Crystals that contain magnesium: minimum direct gaps

Below are minimum direct gaps for 14 crystals that contain magnesium. They come from calculations with rSCAN, carried out in GPAW 26.7.0. Structural relaxation was done beforehand with PBEsol. The mean atomic masses were worked out from the formulas alone.

| crystal | mean atomic mass (u) | minimum direct gap (eV) |
|---|---|---|
| MgCdSeS (P3m1) | 61.9 | 2.2 |
| MgZnCd2Te4 (P3m1) | 103.1 | 1.5 |
| Mg3ZnO4 (Pm-3m) | 25.3 | 4.3 |
| NaMgF3 (cubic perovskite) | 20.9 | 7.4 |
| MgSiN2 (R3m) | 20.1 | 2.1 |
| MgZnO2 (R-3m) | 30.4 | 3.7 |
| MgZnSn2O6 (R3) | 42.3 | 2.7 |
| MgBe3O4 (Pm) | 14.4 | 6.4 |
| MgO (zinc blende) | 20.2 | 4.3 |
| MgCdTe2 (I-42d) | 98.0 | 2.1 |
| Mg4H7F (Amm2) | 10.3 | 5.4 |
| Mg4Si2GeSnO12 (P1) | 26.8 | 3.6 |
| MgZnCd2Se4 (P3m1) | 78.8 | 1.5 |
| MgHg2SeS2 (I-4m2) | 94.8 | 0.7 |

Crystals with a larger minimum direct gap tend to have a lower mean atomic mass, though not in every case. MgZnO2 and MgSiN2 go against this tendency. MgZnO2 has the larger minimum direct gap (3.7 eV against 2.1 eV), yet its mean atomic mass is higher (30.4 u against 20.1 u). The largest minimum direct gap in the table belongs to NaMgF3 (7.4 eV), the smallest to MgHg2SeS2 (0.7 eV).

It should be kept in mind that calculations like these do not show which of the crystals can be made. Some have so far been described only on paper.